**Computed values: change in volume per atom, density of states near the Fermi level, maximum atomic spin moment and substitution energy of point defects in crystals that contain vanadium**

In this example, the unnamed code and PBEsol were used to calculate the change in volume per atom, density of states near the Fermi level, maximum atomic spin moment and substitution energy for 8 point defects in crystals that contain vanadium, and the results are collected in the table below.

| crystal | crystal structure | defect | change in volume (%) | DOS within 0.4 eV of the Fermi level (states/eV per atom) | max. spin moment of an atom (μB) | substitution energy (eV) |
|---|---|---|---|---|---|---|
| TiVSi4 | Amm2 | Mn-doped, cell of 36 atoms | −0.802 | 0.48 | 1.3 | 1.711 |
| V3As2Se3 | P-62m | Te-doped, cell of 24 atoms | 3.157 | 0.75 | 1.1 | 0.247 |
| V2ZnO4 | I4_1/amd | Sn-doped, cell of 28 atoms | 2.862 | 0.52 | 1.7 | 2.976 |
| TiV3O8 | Cmmm | P-doped, cell of 24 atoms | 12.134 | 0.38 | 0.9 | 5.660 |
| VPt3 | Cu3Au type | Ni-doped, cell of 32 atoms | −0.914 | 1.02 | 1.5 | 0.268 |
| VO2 | P4_2/mnm | Sn-doped, cell of 24 atoms | 3.389 | 0.48 | 1.0 | 2.706 |
| Mg2VO4 | spinel | P-doped, cell of 28 atoms | 4.738 | 0.29 | 1.0 | 5.738 |
| V2AuPdS4 | P-3m1 | In-doped, cell of 32 atoms | 5.750 | 0.42 | 0.6 | 5.140 |

A quick scan shows that the maximum atomic spin moment ranges from 0.6 μB for In-doped V2AuPdS4 up to 1.7 μB for Sn-doped V2ZnO4. Next, compare maximum atomic spin moment and change in volume per atom. In this table, a larger maximum atomic spin moment usually goes along with a smaller change in volume per atom. Exceptions do occur, such as Sn-doped V2ZnO4 compared with Mn-doped TiVSi4. With 1.7 μB against 1.3 μB, Sn-doped V2ZnO4 has the larger maximum atomic spin moment, but its change in volume per atom (2.862 %) is larger than that of Mn-doped TiVSi4 (−0.802 %).

The defects are neutral, and their energies are for atoms exchanged with the pure elements.